This table holds mean nearest-neighbour distance and density of states near the Fermi level for 18 crystals that contain tin. The values come from r2SCAN+D3(BJ) calculations run in GPAW.

| crystal | structure | mean nearest-neighbour distance (Å) | DOS within 0.2 eV of the Fermi level (states/eV per atom) |
|---|---|---|---|
| NbSnSe4 | C2/m | 2.6223 | 0.408 |
| SnP | R-3m | 2.5305 | 0.037 |
| SnTeSe | P-3m1 | 2.8621 | 0.425 |
| MoSnS4 | Cm | 2.4452 | 0.290 |
| VSnSe2S2 | P3m1 | 2.5189 | 0.313 |
| Sn2CS2 | I4/mmm | 2.3902 | 0.260 |
| SnTeS | P6_3mc | 2.7763 | 0.496 |
| CdSnTeSe | P-6m2 | 2.7620 | 0.155 |
| TiTaSnS6 | P3m1 | 2.4815 | 0.277 |
| TaSnSe4 | P-3m1 | 2.6464 | 0.354 |
| HfTaSnTe6 | P3m1 | 2.8673 | 0.413 |
| SnTeS | P3m1 | 2.7251 | 0.213 |
| HfTaSnSe6 | P3m1 | 2.6536 | 0.277 |
| ZrSnTe4 | P-3m1 | 2.9192 | 0.240 |
| TaSnS4 | P-6m2 | 2.5303 | 0.474 |
| GeSn | zinc blende | 2.6388 | 0.011 |
| TiTaSnS6 | R3 | 2.4280 | 0.196 |
| HfSnTe2S2 | P2/m | 2.6832 | 0.152 |

The densities of states near the Fermi level do not follow the mean nearest-neighbour distances in any recognisable pattern.

Calculations like these leave open whether every crystal can be made, and a few of them exist only on paper.